Calculations with PBE in VASP 6.6.1 yield the mean nearest-neighbour distance and lattice parameter c of 9 crystals of space group I4/m that contain carbon, which the table collects.

\begin{tabular}{lrr}
\hline
crystal & mean nearest-neighbour distance (Å) & c (Å) \\
\hline
Hf5P4C & 2.4378 & 5.140 \\
Zr5CN4 & 2.2968 & 4.620 \\
Hf5CN4 & 2.2630 & 4.557 \\
Ta4WC5 & 2.2117 & 4.456 \\
Ta4C5 & 2.1642 & 4.394 \\
Nb4C5 & 2.1621 & 4.400 \\
Ti5CN4 & 2.1141 & 4.267 \\
Nb4CN4 & 2.1115 & 4.240 \\
V5CN4 & 2.0222 & 4.120 \\
\hline
\end{tabular}

- With 2.4378 Å, Hf5P4C has the largest mean nearest-neighbour distance of all, while the mean nearest-neighbour distance of V5CN4, 2.0222 Å, is the smallest in the table.
- Crystals with a larger lattice parameter c tend to have a larger mean nearest-neighbour distance as well, though not without exception.
- Compare Nb4C5 and Ta4C5: the first has the larger lattice parameter c, 4.400 Å against 4.394 Å, but its mean nearest-neighbour distance is smaller, 2.1621 Å against 2.1642 Å.
- The series Ti5CN4 2.1141 Å, Zr5CN4 2.2968 Å, Hf5CN4 2.2630 Å replaces one element by the next one down its group, yet the mean nearest-neighbour distance rises at some steps and falls at others.